Summary of band gap and volume per atom for crystals of space group P-3m1 that contain fluorine

The following table contains calculated values of the band gap and volume per atom for 11 crystals of space group P-3m1 that contain fluorine. The calculations were performed in GPAW 26.7.0 with PBEsol. The values of mean atomic mass were taken from the formulas and are not outputs of the calculations.

\begin{tabular}{lrrr}
\hline
crystal & band gap (eV) & mean atomic mass (u) & volume per atom (Å³) \\
\hline
Rb2ZrF6 & 7.03 & 42 & 17.11 \\
Cd2HgF6 & 1.93 & 60 & 13.38 \\
Cs2SnF6 & 5.64 & 55 & 19.01 \\
Rb4TiPtF12 & 2.73 & 45 & 16.08 \\
Rb2TiF6 & 5.02 & 37 & 15.94 \\
LuF3 & 6.50 & 58 & 13.79 \\
Cs2PtF6 & 2.71 & 64 & 18.44 \\
LuScF6 & 5.97 & 42 & 12.72 \\
K2TiF6 & 4.96 & 27 & 14.41 \\
CsRbZrF6 & 7.06 & 47 & 18.27 \\
K2PtF6 & 2.60 & 43 & 14.74 \\
\hline
\end{tabular}

At 7.06 eV, the band gap of CsRbZrF6 is the largest in this set. That of Cd2HgF6, at 1.93 eV, is the smallest. Comparing band gap with mean atomic mass across the table does not reveal a consistent trend. A close match in band gap does not imply a close match in mean atomic mass. The band gap of Rb4TiPtF12 is 2.73 eV and that of Cs2PtF6 is 2.71 eV, while the corresponding mean atomic masses are 45 u and 64 u. A mean band gap of 2.68 eV is obtained for the 3 crystals that contain platinum, against 5.51 eV for all others.